This memo covers 12 crystals that contain hafnium. For each one the table gives entropy at 298 K and Poisson's ratio, as calculated with PET-OMAD-S in UPET.

| crystal | structure | entropy at 298 K (J/(K·mol of atoms)) | Poisson's ratio |
|---|---|---|---|
| HfInAg2 | Heusler | 44.8 | 0.3977 |
| HfPdSn | half-Heusler | 37.6 | 0.3299 |
| HfPtRuSi2 | I-4m2 | 30.1 | 0.2992 |
| Hf3SiO8 | Immm | 18.2 | 0.2954 |
| HfCd | P4/nmm | 43.8 | 0.2745 |
| HfPdSi | Pnma | 30.4 | 0.2694 |
| HfTiNi2Sn2 | P-4m2 | 31.7 | 0.2692 |
| HfAl3B8 | P6/mmm | 13.2 | 0.2474 |
| HfSi2 | Cmcm | 25.6 | 0.2220 |
| HfNb3B8 | P6/mmm | 13.8 | 0.1988 |
| HfBeSi | P6_3/mmc | 20.8 | 0.1680 |
| ZrHf2B6 | R-3m | 14.4 | 0.1509 |

For entropy at 298 K, the range runs from 13.2 J/(K·mol of atoms) for HfAl3B8 up to 44.8 J/(K·mol of atoms) for HfInAg2. Sorting by entropy at 298 K mostly sorts by Poisson's ratio as well: crystals with a higher entropy at 298 K generally show a higher Poisson's ratio. HfTiNi2Sn2 goes against this: its entropy at 298 K is higher than that of Hf3SiO8 (31.7 J/(K·mol of atoms) against 18.2 J/(K·mol of atoms)), yet its Poisson's ratio is lower (0.2692 against 0.2954). Taking the 3 crystals that contain boron as one group, their mean entropy at 298 K is 13.8 J/(K·mol of atoms), while the rest of the table averages 31.4 J/(K·mol of atoms).